Band gap, density and lattice parameter c of crystals of space group Pm that contain fluorine

Here we have 6 crystals of space group Pm that contain fluorine, and for each one the table lists the band gap, density and lattice parameter c, all calculated with PBE in VASP. Measured volumes are usually a little smaller than those from PBE, so its densities are slightly too low. These are calculations, so they do not show whether every crystal here can be made. A few exist only on paper.

```
crystal      band gap (eV)  density (g/cm³)  c (Å)
LuSbPNF2             0.000            5.751   8.32
MgPt3N3F3            0.000            8.436   7.67
La2Y2N3F3            1.968            5.327   7.14
LaLuY2N3F3           1.616            6.236   7.06
Lu2Y2N3F3            1.971            7.130   6.88
SrCaHf2O4F4          4.556            6.634   6.79
```

If we look down the lattice parameter c column, LuSbPNF2 has the largest lattice parameter c, 8.32 Å, while SrCaHf2O4F4 has the smallest lattice parameter c, 6.79 Å. As a rough rule in this table, a larger lattice parameter c goes along with a smaller band gap, with some exceptions. One exception is La2Y2N3F3 against LaLuY2N3F3: La2Y2N3F3 has the larger lattice parameter c (7.14 Å against 7.06 Å), yet its band gap is larger, 1.968 eV against 1.616 eV. Split the table into the 3 crystals that contain yttrium and the others, and the mean lattice parameter c is 7.03 Å for the first group and 7.59 Å for the second.